Using UPET, the volume per atom and density of the 12 crystals that contain strontium collected in this table were computed with PET-OMat-S. The mean atomic mass is not a calculated result but follows directly from the chemical formula.

```
crystal     structure  mean atomic mass (u)  volume per atom (Å³)  density (g/cm³)
SrHfBi4Sb2      P-4m2                 168.2                29.793              9.4
SrCaSi           Pnma                  51.9                30.398              2.8
SrVSb2         I4/mmm                  95.5                27.233              5.8
SrHfRu2Ge2     Pmn2_1                 102.3                19.488              8.7
SrVAs2         P2_1/c                  72.1                27.350              4.4
BaSrZr2O6        Imm2                  50.3                14.700              5.7
SrNi2As2       P4/nmm                  71.0                17.465              6.7
Sr2ZrSnO6        P4/m                  48.1                14.021              5.7
Sr2ZrFeO6       Fm-3m                  41.8                13.130              5.3
Sr2HfNbO6        I4/m                  54.3                13.762              6.5
SrCaRu2O6       I-42m                  42.6                12.051              5.9
SrAuSi3          I4mm                  73.8                19.741              6.2
```

Crystals with a higher mean atomic mass tend to have a larger volume per atom as well. One deviation concerns SrHfRu2Ge2 and SrCaSi, where the mean atomic mass is higher for SrHfRu2Ge2 (102.3 u, compared with 51.9 u for SrCaSi) but the volume per atom of SrHfRu2Ge2 (19.488 Å³) is smaller than that of SrCaSi (30.398 Å³).